Using Quantum ESPRESSO with PBEsol, the distance to the site's neighbours and maximum atomic spin moment were calculated for 6 point defects in crystals that contain oxygen, and the table below presents them side by side.

| crystal | crystal structure | defect | mean distance to neighbours (Å) | max. spin moment of an atom (μB) |
|---|---|---|---|---|
| Sc2Ti2O7 | C2/m | 16.7% Pb | 2.33 | 0.1 |
| HfO2 | P2_1/c | 12.5% Cu | 2.13 | 0.4 |
| SiO2 | P6_322 | 8.33% Sb | 1.99 | 0.1 |
| WO3 | P2_1/c | 4.17% N | 1.94 | 0.5 |
| ZnO | wurtzite | 5.56% N | 1.93 | 0.3 |
| SrFeCO2 | P4/mmm | 16.7% N | 1.79 | 2.0 |

If we order the crystals by distance to the site's neighbours, we see that those with a larger distance to the site's neighbours mostly have a smaller maximum atomic spin moment, though not in every case. Compare HfO2 with 12.5% Cu with SiO2 with 8.33% Sb: HfO2 with 12.5% Cu has the larger distance to the site's neighbours, 2.13 Å against 1.99 Å, while its maximum atomic spin moment of 0.4 μB is larger than the 0.1 μB of SiO2 with 8.33% Sb.